Below are GFN1-xTB values of elastic constant C12, lattice parameter a and elastic constant C13 for 7 crystals of space group P3m1 that contain sulfur, all calculated with tblite.

| crystal | C12 (GPa) | a (Å) | C13 (GPa) |
|---|---|---|---|
| W2SeS3 | 34 | 3.2182 | 13.95 |
| W2Mo2TeS7 | 30 | 3.2182 | 16.37 |
| W2Mo2SeS7 | 38 | 3.2362 | 12.93 |
| TaWMo2S8 | 44 | 3.2433 | 13.08 |
| NbMo3Se4S4 | 31 | 3.2972 | 11.22 |
| ZrW3Se5S3 | 43 | 3.3591 | 14.52 |
| ZrWSe3S | 47 | 3.4819 | 15.89 |

Across the table, a larger lattice parameter a and a higher elastic constant C12 generally occur together. Compared with W2Mo2SeS7, NbMo3Se4S4 has a larger lattice parameter a (3.2972 Å versus 3.2362 Å) and yet a lower elastic constant C12 (31 GPa versus 38 GPa). For the 4 crystals that contain molybdenum, the mean lattice parameter a comes to 3.2487 Å. The other crystals average 3.3531 Å.